A survey of maximum zone-centre phonon frequency without LO shift and formation energy in crystals that contain germanium

Here we compare 6 crystals that contain germanium in terms of their maximum zone-centre phonon frequency without LO shift and formation energy. The values were computed with SCAN, using VASP. Unlike the other columns, the mean atomic mass is not calculated but read off from the formula.

| crystal | max. phonon at Γ, no LO shift (cm⁻¹) | mean atomic mass (u) | formation energy (eV/atom) |
|---|---|---|---|
| ZrPtGe (half-Heusler) | 232.3 | 119.6 | −1.3223 |
| GeSn2Te2Se (P-3m1) | 154.2 | 107.4 | −0.2004 |
| Ge2SeS (Pmm2) | 233.7 | 64.1 | −0.1968 |
| Ge5C3 (P-43m) | 610.5 | 49.9 | 0.6203 |
| TiGeO3 (cubic perovskite) | 577.3 | 33.7 | −2.1910 |
| TiGeO4 (Cmmm) | 837.7 | 30.7 | −2.6372 |

The maximum zone-centre phonon frequency without LO shift spans a range from 154.2 cm⁻¹ for GeSn2Te2Se to 837.7 cm⁻¹ for TiGeO4. The mean atomic mass and the maximum zone-centre phonon frequency without LO shift broadly run against each other: where the mean atomic mass is higher, the maximum zone-centre phonon frequency without LO shift is usually lower. Compare ZrPtGe with GeSn2Te2Se. Although ZrPtGe has the higher mean atomic mass (119.6 u versus 107.4 u), its maximum zone-centre phonon frequency without LO shift of 232.3 cm⁻¹ is higher than that of GeSn2Te2Se, which is 154.2 cm⁻¹.